This file holds maximum shift of a host atom and density of states near the Fermi level for 11 point defects in crystals that contain platinum. The values come from PBE calculations run in the unnamed plane-wave code.

| crystal | crystal structure | defect | max. shift of a host atom (Å) | DOS within 0.4 eV of the Fermi level (states/eV per atom) |
|---|---|---|---|---|
| Pt3Ru5 | Pmm2 | Ru vacancy (site 1 of 5), cell of 31 atoms | 0.060 | 1.2 |
| TiPt8 | I4/mmm | Pt vacancy (next to 10 Pt and 2 Ti), cell of 26 atoms | 0.103 | 0.8 |
| CoPt3Si4 | Pm | Si vacancy (next to 1 Co and 5 Pt), cell of 31 atoms | 0.187 | 0.3 |
| Pt3Te4Se2 | Cm | Se vacancy (site 2 of 2), cell of 26 atoms | 0.227 | 0.4 |
| PtSi | Pnma | Si-on-Pt antisite, cell of 32 atoms | 0.258 | 0.3 |
| Pt2Si3 | P6_3/mmc | Si-on-Pt antisite, cell of 30 atoms | 0.338 | 0.3 |
| Pt | fcc | Pt interstitial, cell of 28 atoms | 0.390 | 1.4 |
| PtSb2 | Pa-3 | N interstitial, cell of 25 atoms | 0.601 | 0.3 |
| PtTe2 | CdI2 type | Te interstitial, cell of 28 atoms | 2.256 | 0.5 |
| Tl2Pt | I4/mcm | Tl interstitial, cell of 25 atoms | 2.918 | 0.4 |
| Y2ZnPt | P4/mmm | Y interstitial, cell of 33 atoms | 3.288 | 0.7 |

The Y interstitial in Y2ZnPt has the largest maximum shift of a host atom in the table, 3.288 Å. The Ru vacancy in Pt3Ru5 has the smallest maximum shift of a host atom, 0.060 Å. The density of states near the Fermi level does not follow the maximum shift of a host atom in any clear way in these data.